This table holds the lattice parameter c, mean nearest-neighbour distance, lattice parameter b and density that I calculated for 9 crystals of space group P2/c that contain oxygen. The calculations were done with r2SCAN+rVV10 in the unnamed code.

| crystal | c (Å) | mean nearest-neighbour distance (Å) | b (Å) | density (g/cm³) |
|---|---|---|---|---|
| ZnMoO4 | 4.8606 | 1.849 | 5.708 | 5.79 |
| MgWO4 | 4.9099 | 1.869 | 5.666 | 6.96 |
| TaGaO4 | 4.9547 | 1.921 | 5.558 | 8.28 |
| MnWO4 | 4.9714 | 1.882 | 5.723 | 7.42 |
| NbNiO4 | 5.0086 | 1.884 | 5.415 | 5.86 |
| TaInO4 | 5.1545 | 1.959 | 5.778 | 8.30 |
| YTaO4 | 5.2940 | 1.972 | 5.427 | 7.61 |
| SnSiO3 | 5.3551 | 1.729 | 4.730 | 4.93 |
| LaTaO4 | 5.4677 | 2.000 | 5.686 | 7.78 |

- The highest density in the table belongs to TaInO4 (8.30 g/cm³), the lowest to SnSiO3 (4.93 g/cm³).
- As a rule, the mean nearest-neighbour distance is larger where the density is higher, though not in every case.
- This does not hold for TaGaO4 and YTaO4. Although TaGaO4 has the higher density (8.28 g/cm³ against 7.61 g/cm³), its mean nearest-neighbour distance of 1.921 Å is smaller than that of YTaO4, 1.972 Å.
- I separated the 4 crystals that contain tantalum from the rest. Their mean density is 7.99 g/cm³, that of the rest 6.19 g/cm³.